For 15 crystals of space group R-3m I calculated the formation energy, minimum direct gap and volume per atom with LDA, using VASP, and the following table sets out the results. One column differs from the others: the mean atomic mass is given by the formula, not by the calculations.

| crystal | formation energy (eV/atom) | mean atomic mass (u) | minimum direct gap (eV) | volume per atom (Å³) |
|---|---|---|---|---|
| B4C | -0.03 | 11.1 | 1.47 | 7.193 |
| ScAl2GaN4 | -1.43 | 28.1 | 2.09 | 9.107 |
| Al4C3 | -0.14 | 20.6 | 1.99 | 11.278 |
| Y2ScGaN4 | -1.64 | 43.6 | 1.28 | 11.984 |
| NaBiF4 | -2.71 | 51.3 | 4.44 | 14.056 |
| AgBiF4 | -2.05 | 65.5 | 2.15 | 14.531 |
| Ca2HN | -1.07 | 23.8 | 1.95 | 15.002 |
| RbLaF4 | -3.93 | 50.1 | 6.62 | 17.638 |
| AgBiO2 | -0.94 | 87.2 | 2.00 | 17.656 |
| RbKGe2O3 | -1.73 | 45.4 | 1.08 | 18.465 |
| Sr2HN | -0.87 | 47.6 | 1.77 | 18.560 |
| Ba2HN | -0.75 | 72.4 | 1.16 | 22.240 |
| Al4Ge | 0.30 | 36.1 | 0.64 | 24.573 |
| LiICl2 | -0.98 | 51.2 | 1.90 | 28.752 |
| Rb2ICl | -1.93 | 83.3 | 3.63 | 38.254 |

On the whole, crystals with a larger minimum direct gap have a lower formation energy, though the rule is not strict. Not every pair fits. For Al4C3 and RbKGe2O3 the minimum direct gap is 1.99 eV and 1.08 eV, the formation energy -0.14 eV/atom and -1.73 eV/atom, so Al4C3 has the higher formation energy in spite of its larger minimum direct gap. AgBiO2 and Y2ScGaN4 break the tendency too. I get a larger minimum direct gap for AgBiO2 (2.00 eV, compared with 1.28 eV for Y2ScGaN4), but the formation energy of AgBiO2 is higher, at -0.94 eV/atom compared with -1.64 eV/atom. If I average the formation energy over the 3 crystals that contain fluorine, I get -2.90 eV/atom. For the rest the mean is -0.93 eV/atom. Of the crystals in the table, Al4Ge has the highest formation energy (0.30 eV/atom) and RbLaF4 the lowest (-3.93 eV/atom).